# Calculated volume per atom, maximum zone-centre phonon frequency without LO shift and minimum optical phonon frequency of crystals that contain germanium

Below we give the volume per atom, maximum zone-centre phonon frequency without LO shift and minimum optical phonon frequency for 8 crystals that contain germanium, as calculated with SevenNet-0 in SevenNet.

| crystal | volume per atom (Å³) | max. phonon at Γ, no LO shift (cm⁻¹) | min. optical phonon at Γ (cm⁻¹) |
|---|---|---|---|
| Zr3GeO8 (Cm) | 13.962 | 770 | -85 |
| Ge7Pb (P3m1) | 26.328 | 207 | 23 |
| GeSn3TeS7 (R3m) | 24.530 | 294 | 44 |
| Si7Ge4C (Cm) | 19.418 | 596 | 59 |
| W3MoSi7Ge (I4mm) | 13.891 | 336 | 66 |
| NbInGe2O6 (Amm2) | 14.858 | 724 | 66 |
| GePbB2O6 (R-3) | 11.415 | 1184 | 84 |
| Si5Ge3 (Pmm2) | 21.512 | 384 | 96 |

- The maximum zone-centre phonon frequency without LO shift and the volume per atom run in opposite directions: where the maximum zone-centre phonon frequency without LO shift is higher, the volume per atom is usually smaller.
- Si7Ge4C and W3MoSi7Ge illustrate a departure: the maximum zone-centre phonon frequency without LO shift is 596 cm⁻¹ for Si7Ge4C and 336 cm⁻¹ for W3MoSi7Ge, but the volume per atom of Si7Ge4C (19.418 Å³) is larger than that of W3MoSi7Ge (13.891 Å³).
- The volume per atom ranges from 11.415 Å³ for GePbB2O6 to 26.328 Å³ for Ge7Pb.
- The 3 crystals that contain oxygen have a mean volume per atom of 13.412 Å³, and the remaining ones a mean volume per atom of 21.136 Å³.

Negative values in the table stand for imaginary frequencies. Where one appears, the structure does not remain stable in this form.